This table summarises the density, density of states near the Fermi level and mean nearest-neighbour distance of 6 crystals of space group P4mm that contain bismuth. Each value comes from a PBEsol calculation run in GPAW 26.7.0.

\begin{tabular}{lrrr}
\hline
crystal & density (g/cm³) & DOS within 0.2 eV of the Fermi level (states/eV per atom) & mean nearest-neighbour distance (Å) \\
\hline
LaYAu2Bi4 & 11.6 & 0.4 & 3.1065 \\
LuYAu2Bi4 & 12.4 & 0.4 & 3.0850 \\
LiGa3Hg3Bi & 9.9 & 0.4 & 2.8937 \\
Li2PbBiP & 6.4 & 0.4 & 2.6745 \\
Cu4BiAs & 9.6 & 0.3 & 2.5286 \\
CuBiO2 & 9.0 & 0.2 & 2.1065 \\
\hline
\end{tabular}

At 3.1065 Å, the mean nearest-neighbour distance of LaYAu2Bi4 is the largest in the set. At the other end, CuBiO2 has a mean nearest-neighbour distance of 2.1065 Å. The density of states near the Fermi level and the mean nearest-neighbour distance broadly move together: crystals with a higher density of states near the Fermi level mostly show a larger mean nearest-neighbour distance.